### Computed minimum direct gap and mean nearest-neighbour distance for a set of crystals that contain tellurium

For 18 crystals that contain tellurium, the minimum direct gap and mean nearest-neighbour distance were calculated with PBEsol in Quantum ESPRESSO. The values are given below. Calculations like these leave open whether all of the crystals can be made, and some of them exist only on paper.

| crystal | structure | minimum direct gap (eV) | mean nearest-neighbour distance (Å) |
|---|---|---|---|
| SrTe | rock salt | 2.33 | 3.303 |
| Pb6Te5Se | P-3m1 | 0.54 | 3.178 |
| Pb5Te2Se2S | R3m | 0.37 | 3.071 |
| NaBiTeSe | R3m | 1.33 | 3.009 |
| BaMgTeSe | R3m | 1.74 | 3.000 |
| RbAuTe | Pmma | 0.90 | 2.959 |
| Ca2TeS | R-3m | 2.07 | 2.932 |
| Na2TeBr6 | Fm-3m | 2.05 | 2.919 |
| HgPbTe2 | P6_3mc | 0.46 | 2.891 |
| Cd4HgTe5 | R3m | 0.18 | 2.817 |
| MgHgTe2 | R3m | 0.23 | 2.799 |
| HgTe | P3_221 | 0.56 | 2.745 |
| Mg2PbTe2Se | Cm | 1.46 | 2.725 |
| BaLiTeF | P4/nmm | 2.53 | 2.711 |
| Ge5Te4Se | R3m | 0.88 | 2.689 |
| Cd2Pb2TeSeS2 | Amm2 | 0.84 | 2.675 |
| MgZn5Te6 | Pmm2 | 1.36 | 2.639 |
| TeSe5 | P1 | 0.25 | 2.489 |

The minimum direct gap does not follow the mean nearest-neighbour distance in any clear way here.